## Lattice parameter a and transverse speed of sound across crystals of space group P6/mmm that contain tin

This brief covers 7 crystals of space group P6/mmm that contain tin. Their lattice parameter a and transverse speed of sound, as listed in the table, were calculated with PBEsol in the unnamed code.

```
crystal   a (Å)  transverse speed of sound (km/s)
Mn3Ge2Sn   5.22                             3.390
CoSn       5.22                             2.992
InNi3Sn2   5.25                             2.596
IrSn       5.59                             2.550
In2Ni3Sn   5.15                             2.527
Ni3Sn2Sb   5.25                             2.507
Ni3AuSn2   5.20                             2.267
```

- Comparing lattice parameter a with transverse speed of sound across the table reveals no clear trend.
- A mean lattice parameter a of 5.21 Å is found for the 4 entries that contain nickel, as against 5.34 Å for the others.
- In terms of lattice parameter a, IrSn (5.59 Å) and In2Ni3Sn (5.15 Å) mark the two ends of the range.